For 9 crystals that contain sulfur, the table gives net spin moments per atom as calculated with PBE in CP2K 2026.2. These calculations use structures previously relaxed with PBE+D3(BJ). Unlike the other columns, the mean atomic mass comes from the formula alone.

| crystal | net moment per atom (μB) | mean atomic mass (u) |
|---|---|---|
| NbRe3Se4S4 (P3m1) | 0.00 | 91.31 |
| VReSeS3 (P3m1) | 0.00 | 68.72 |
| TaReMo2S8 (P3m1) | 0.02 | 67.96 |
| VW2MoS8 (P3m1) | 0.07 | 64.25 |
| ReMo2S6 (P3m1) | 0.05 | 63.39 |
| VMo3Se3S5 (P3m1) | 0.07 | 61.33 |
| NbReMo2S8 (P3m1) | 0.02 | 60.62 |
| V2Mo2SeS7 (P3m1) | 0.14 | 49.76 |
| VSnS4 (P-3m1) | 0.17 | 49.65 |

- The 5 crystals that contain rhenium have a mean net spin moment per atom of 0.02 μB, the others one of 0.11 μB.
- As a rule, where the mean atomic mass is higher, the net spin moment per atom is smaller.
- One exception is VW2MoS8. Its mean atomic mass is higher than that of NbReMo2S8, 64.25 u against 60.62 u, but its net spin moment per atom is larger, 0.07 μB against 0.02 μB.